## Comparison of crystals that contain tin by density and mean nearest-neighbour distance

Below are 10 crystals that contain tin with their density and mean nearest-neighbour distance, each calculated in VASP 6.6.1 using PBE.

| crystal | density (g/cm³) | mean nearest-neighbour distance (Å) |
|---|---|---|
| Si2GeSnO8 (P3m1) | 2.484 | 1.660 |
| HfSn3O8 (C2) | 3.577 | 1.953 |
| Si4GeSn3 (Fmm2) | 4.298 | 2.508 |
| ScVSn2O6 (P4/mmm) | 5.614 | 2.093 |
| Zn2SiSnN4 (Pc) | 5.684 | 1.901 |
| GeSnSe2 (P4/mmm) | 5.717 | 2.938 |
| KLaSn2O6 (I-42m) | 6.181 | 2.193 |
| Zr2GeSn (P3m1) | 6.443 | 2.844 |
| InSn4 (Ccce) | 6.675 | 3.036 |
| SnPbSe2 (Pmm2) | 6.863 | 2.971 |

At the top in density stands SnPbSe2 with 6.863 g/cm³, at the bottom Si2GeSnO8 with 2.484 g/cm³. Across the table, mean nearest-neighbour distances and densities mostly rise together. Not every pair follows the rule. The mean nearest-neighbour distance of Si4GeSn3 is larger than that of Zn2SiSnN4, 2.508 Å against 1.901 Å, yet its density, 4.298 g/cm³, is lower than that of Zn2SiSnN4, 5.684 g/cm³. The calculations say nothing about whether all these crystals can be made, and some of them are known only on paper.